# Computed Young's modulus and mean nearest-neighbour distance for a set of crystals of space group P-43m

Listed below are 10 crystals of space group P-43m with their Young's modulus and mean nearest-neighbour distance. All values were computed with LDA using CP2K 2026.2.

| crystal | Young's modulus (GPa) | mean nearest-neighbour distance (Å) |
|---|---|---|
| Hg3PbSe4 | 13.28 | 2.6761 |
| GaIn3As4 | 77.80 | 2.5215 |
| GaIn3P4 | 97.47 | 2.4273 |
| Si3Ge5 | 145.15 | 2.3809 |
| Ge7C | 148.78 | 2.1959 |
| Al4P3N | 149.70 | 2.1068 |
| B4SbAs3 | 277.72 | 2.0877 |
| TiAl3N4 | 248.74 | 1.8967 |
| SnC7 | 587.30 | 1.6870 |
| B4AsN3 | 584.94 | 1.6725 |

- The table shows a broad inverse relation between mean nearest-neighbour distance and Young's modulus: a larger mean nearest-neighbour distance usually accompanies a lower Young's modulus.
- Counter to this, B4SbAs3 combines a larger mean nearest-neighbour distance than TiAl3N4 (2.0877 Å against 1.8967 Å) with a higher Young's modulus (277.72 GPa against 248.74 GPa).
- Of the crystals listed, Hg3PbSe4 has the largest mean nearest-neighbour distance (2.6761 Å) and B4AsN3 the smallest (1.6725 Å).